For 17 crystals that contain silicon, the Young's modulus and elastic constant C11 are given in the following table. The values were obtained from calculations with PET-MAD-S 1.6 in UPET 0.3.1.

```
crystal,structure,Young's modulus (GPa),C11 (GPa)
Si4GePbN8,R3m,439.1,519.52
Si4Ge3SnC8,R3m,366.8,428.81
TaSi5C6,P3m1,355.8,426.22
TaSiC2,R-3m,341.4,453.11
Ti5SiN8,R-3m,274.8,417.93
Zr2SiN4,I-42d,219.0,270.39
TaVSi2,R-3m,184.1,247.60
RuSi,P2_13,183.3,219.58
YHfCu2Si4,P4mm,182.5,190.38
Ru4SiSn3,R3,170.4,242.06
Si4Ge2SnC3,P3m1,161.0,196.24
Si4GeC,P3m1,155.9,173.89
ZrHfSi2S8,P422,127.5,163.32
SiGe11,P3m1,100.0,121.38
ZnCdSi2As4,I-4,97.3,103.09
SiGe4Sn,P3m1,85.6,108.71
NiSi,P2_13,50.7,176.82
```

It can be seen that Young's modulus and elastic constant C11 mostly rise together: the crystals with a higher Young's modulus usually have a higher elastic constant C11. The trend does not hold everywhere. Compared with NiSi, SiGe11 has a higher Young's modulus (100.0 GPa against 50.7 GPa), but its elastic constant C11 is lower (121.38 GPa against 176.82 GPa).